We calculated the formation energy and lattice parameter a of 14 crystals of space group I4/m that contain oxygen using MACE-MPA-0+D3(BJ) as implemented in MACE 0.3.16, and the results are collected in the following table. The mean atomic mass given in the table follows from the composition alone and does not depend on the calculations.

\begin{tabular}{lrrr}
\hline
crystal & formation energy (eV/atom) & mean atomic mass (u) & a (Å) \\
\hline
Sr2ZrHfO6 & -3.5631 & 54.1 & 5.77 \\
Sr2HfTiO6 & -3.5081 & 49.8 & 5.63 \\
Sr2ZrTiO6 & -3.4241 & 41.0 & 5.66 \\
Sr2HfSnO6 & -3.0928 & 56.8 & 5.72 \\
Sr4ZrHfSn2O12 & -3.0287 & 52.5 & 8.11 \\
Sr2TaGaO6 & -3.0206 & 52.2 & 5.58 \\
Sr2ZrSnO6 & -3.0121 & 48.1 & 5.76 \\
Sr2TiSnO6 & -2.9487 & 43.8 & 5.61 \\
Sr2TiPbO6 & -2.6485 & 52.6 & 5.70 \\
ScTaPb2O6 & -2.5811 & 73.6 & 5.73 \\
Sr2GaSbO6 & -2.5060 & 46.3 & 5.57 \\
Mg2ZrSnO6 & -2.4527 & 35.5 & 5.60 \\
Na4IrO4 & -1.4483 & 38.7 & 7.09 \\
K4IrO4 & -1.4149 & 45.8 & 7.79 \\
\hline
\end{tabular}

The lattice parameter a ranges from 5.57 Å for Sr2GaSbO6 to 8.11 Å for Sr4ZrHfSn2O12. The data do not reveal a clear dependence of the lattice parameter a on the mean atomic mass. The lattice parameter a shows no monotonic trend along the series Sr2TiSnO6 5.61 Å, Sr2ZrSnO6 5.76 Å, Sr2HfSnO6 5.72 Å, where only one element changes, moving down its group.